Notes on density of states near the Fermi level and change in volume per atom of point defects in crystals that contain vanadium

This table holds the density of states near the Fermi level and change in volume per atom of 8 point defects in crystals that contain vanadium, calculated with r2SCAN in VASP.

| crystal | crystal structure | defect | DOS within 0.4 eV of the Fermi level (states/eV per atom) | change in volume (%) |
|---|---|---|---|---|
| VPbO3 | P4mm | 16.7% N | 0.083 | -3.032 |
| VB2 | P6/mmm | 12.5% W | 0.370 | 1.723 |
| Ta3VW2N6 | Pmm2 | 16.7% O | 0.463 | 0.907 |
| LaVGe3 | P6_3/mmc | Ba-doped, cell of 30 atoms | 0.432 | 1.248 |
| VO2 | Pnma | Bi-doped, cell of 24 atoms | 0.340 | 11.107 |
| VAl3 | I4/mmm | 20% Ta | 0.191 | 1.830 |
| Ta4NbVC4 | C2/m | 25% Zr | 0.275 | 3.216 |
| V | bcc | Mo-doped, cell of 32 atoms | 1.536 | 0.455 |

Set side by side, the changes in volume per atom and densities of states near the Fermi level of these crystals show no clear pattern.